### Band gaps across a set of crystals of space group C2/m

In SIESTA 5.4.2, with BLYP, the band gaps were calculated for 8 crystals of space group C2/m, and the table reports the results. The crystal structures had been relaxed with PBEsol before these calculations. Mean atomic masses in the table follow directly from the formulas and are not results of the calculations.

| crystal | band gap (eV) | mean atomic mass (u) |
|---|---|---|
| ZrTi4N5 | 0.00 | 35 |
| Nb6C5 | 0.00 | 56 |
| MnFe2Ni3 | 0.00 | 57 |
| La2YAu3O6 | 2.72 | 88 |
| TiO2 | 2.81 | 27 |
| La2YCu3O6 | 2.68 | 54 |
| Sc3AlN4 | 0.38 | 27 |
| La2YAg3O6 | 3.05 | 66 |

In this table, the mean atomic mass and the band gap show no clear relation. For La2YCu3O6 2.68 eV, La2YAg3O6 3.05 eV, La2YAu3O6 2.72 eV, which differ only in one element taken further down its group, the band gap shows no steady trend. Of the entries, 4 contain oxygen, and their mean band gap is 2.81 eV, compared with 0.10 eV for the remaining crystals.